### Defect formation energy and outward shift of the neighbours of point defects in crystals that contain aluminium, calculated values

For 12 point defects in crystals that contain aluminium, the defect formation energy and outward shift of the neighbours listed here were obtained from calculations with LDA, carried out in CP2K.

```
crystal     crystal structure                                             defect  defect formation energy (eV)  mean outward shift of neighbours (Å)
CaAl2             cubic Laves                Al-on-Ca antisite, cell of 24 atoms                           0.6                                 -0.02
TiAl4Cu                 I-4m2                       Cu vacancy, cell of 23 atoms                           1.1                                 -0.01
Al8Te4SeS3                  –  Al vacancy (site 3 of 4), sheet, cell of 31 atoms                           1.2                                 -0.27
Al4Te2SeS                P3m1         Al vacancy (site 1 of 4), cell of 31 atoms                           1.6                                 -0.54
Al2TeSe                     –                Te vacancy, sheet, cell of 35 atoms                           2.0                                 -0.39
Al2InPN2                 P3m1                        P vacancy, cell of 23 atoms                           2.3                                 -0.13
Al2Se3                     Cc         Se vacancy (site 3 of 3), cell of 29 atoms                           2.4                                  0.07
AlGa2SbAs2               Imm2                       Al vacancy, cell of 29 atoms                           2.5                                 -0.34
AlSb              zinc blende                       Al vacancy, cell of 31 atoms                           2.5                                 -0.26
ScAl3              Cu3Au type                       Sc vacancy, cell of 31 atoms                           2.7                                 -0.06
Al3BAs2P2                P3m1         P vacancy (next to 4 Al), cell of 31 atoms                           3.9                                 -0.18
Al2CdSnO6               P-3m1         O vacancy (next to 3 Al), cell of 29 atoms                           6.3                                 -0.05
```

The defect formation energy and the outward shift of the neighbours do not appear to be related in any systematic way here. The defect formation energy ranges from 0.6 eV for the Al-on-Ca antisite in CaAl2 to 6.3 eV for the O vacancy in Al2CdSnO6.

The energies given here are for neutral defects and assume exchange of atoms with the pure elements.